**Computed distance to the site's neighbours and substitution energy, point defects in crystals that contain nitrogen**

For 7 point defects in crystals that contain nitrogen, the distance to the site's neighbours and substitution energy below were calculated with HSE06 in the unnamed code.

```
crystal     crystal structure                            defect  mean distance to neighbours (Å)  substitution energy (eV)
NbN                 NiAs type        Pd-doped, cell of 36 atoms                            2.362                     4.247
TiN                 rock salt        Gd-doped, cell of 32 atoms                            2.255                     2.404
ZrN                 rock salt        Ta-doped, cell of 54 atoms                            2.243                     1.903
ZrHfN2                  P-6m2        Ta-doped, cell of 36 atoms                            2.224                     1.427
Zr3SiGe2N8               Imm2        Nb-doped, cell of 28 atoms                            2.134                     1.396
MoN                    P6_3mc        Cr-doped, cell of 32 atoms                            2.107                     0.938
W2N3                        –  O-doped, sheet, cell of 35 atoms                            2.055                    -3.403
```

Every crystal holds the same place whether sorted by distance to the site's neighbours or by substitution energy.

Each defect is neutral, and its energy is taken for atoms exchanged with the pure elements.